# On the ionisation energy, electron affinity and work function of single layers that contain tellurium

For 6 single layers that contain tellurium, the ionisation energy, electron affinity and work function were calculated with PBEsol, using VASP. The results are collected in the following table.

```
crystal    ionisation energy (eV)  electron affinity (eV)  work function (eV)
Ga2Te2Se                     4.65                    4.15                 5.1
Ga2Te3                       4.59                    4.46                 5.1
ZrTeSe                       5.07                    5.05                 5.0
Hf2TeSe3                     4.97                    4.95                 5.0
Zr2TeSeS2                    5.37                    5.17                 5.0
Hf2TeSeS2                    5.42                    5.03                 4.9
```

The largest electron affinity in the table was that of Zr2TeSeS2, 5.17 eV, and the smallest was that of Ga2Te2Se, 4.15 eV. Crystals with a larger electron affinity tended to have a higher ionisation energy as well. One exception was Ga2Te3: its electron affinity was larger than that of Ga2Te2Se (4.46 eV against 4.15 eV), yet its ionisation energy, 4.59 eV, was lower than the 4.65 eV of Ga2Te2Se.